## Distance to the site's neighbours and change in volume per atom, calculated for zinc-doped crystals

Calculated with HSE06 in the unnamed plane-wave code, the distance to the site's neighbours and change in volume per atom of 10 zinc-doped crystals are listed here.

| crystal | crystal structure | defect | mean distance to neighbours (Å) | change in volume (%) |
|---|---|---|---|---|
| Ca2In8Ag | P4/mmm | Zn-doped, cell of 44 atoms | 3.260 | -0.9 |
| MgAg2SnTe4 | I-42m | Zn-doped, cell of 40 atoms | 2.707 | -0.8 |
| GaTe | rock salt | Zn-doped, cell of 54 atoms | 2.890 | -0.3 |
| Pt2Ge | P31m | Zn-doped, cell of 54 atoms | 2.593 | -0.1 |
| Ca3Ag3SbAs2 | P-62m | Zn-doped, cell of 54 atoms | 3.186 | 0.1 |
| Si | Cmcm | Zn-doped, cell of 60 atoms | 2.471 | 0.2 |
| Al6C3N2 | R-3m | Zn-doped, cell of 44 atoms | 2.094 | 0.6 |
| CuAgHgSnS4 | I-4 | Zn-doped, cell of 64 atoms | 2.366 | 0.7 |
| CuPSe | Pnma | Zn-doped, cell of 24 atoms | 2.448 | 1.5 |
| MgB4 | Pnma | Zn-doped, cell of 40 atoms | 2.032 | 3.8 |

Crystals with a larger change in volume per atom mostly have a smaller distance to the site's neighbours. The tendency fails for Zn-doped Ca3Ag3SbAs2 and Zn-doped MgAg2SnTe4: change in volume per atom 0.1 % against -0.8 %, distance to the site's neighbours 3.186 Å against 2.707 Å. The crystal with the larger change in volume per atom, Zn-doped Ca3Ag3SbAs2, has the larger distance to the site's neighbours. Zn-doped CuPSe and Zn-doped Al6C3N2 are also an exception: Zn-doped CuPSe has the larger change in volume per atom (1.5 % against 0.6 %), yet its distance to the site's neighbours is larger (2.448 Å against 2.094 Å). Split by whether they contain silver, the crystals give mean distances to the site's neighbours of 2.880 Å for the 4 that do and 2.421 Å for the others. Of all entries, Zn-doped Ca2In8Ag has the largest distance to the site's neighbours (3.260 Å) and Zn-doped MgB4 the smallest (2.032 Å).